## Crystals of three elements and their calculated volume per atom and band gap

In this experiment the volume per atom and band gap of 8 crystals of three elements were computed with LAK, and VASP 6.6.1 was used for all runs. The table collects the results.

| crystal | structure | volume per atom (Å³) | band gap (eV) |
|---|---|---|---|
| CsPbBr3 | Pnma | 38.67 | 3.386 |
| HfTaC2 | P4/mmm | 11.92 | 0.000 |
| CrAlMo | I4mm | 14.42 | 0.000 |
| GaInAs2 | R3m | 26.94 | 0.190 |
| Al3SbAs2 | I-4m2 | 25.81 | 1.780 |
| Pb2TeSe | P3m1 | 43.00 | 1.570 |
| TaW2Mo | P4/mmm | 16.92 | 0.000 |
| Ta3AlC | Pm-3m | 15.96 | 0.000 |

If only the 3 crystals that contain tantalum are taken, the mean band gap is 0.000 eV. For the crystals that remain it is 1.385 eV. As a rule, where the volume per atom is larger, the band gap is larger too. GaInAs2 and Al3SbAs2 go against this tendency: GaInAs2 has the larger volume per atom (26.94 Å³ against 25.81 Å³), yet its band gap is smaller, 0.190 eV against 1.780 eV.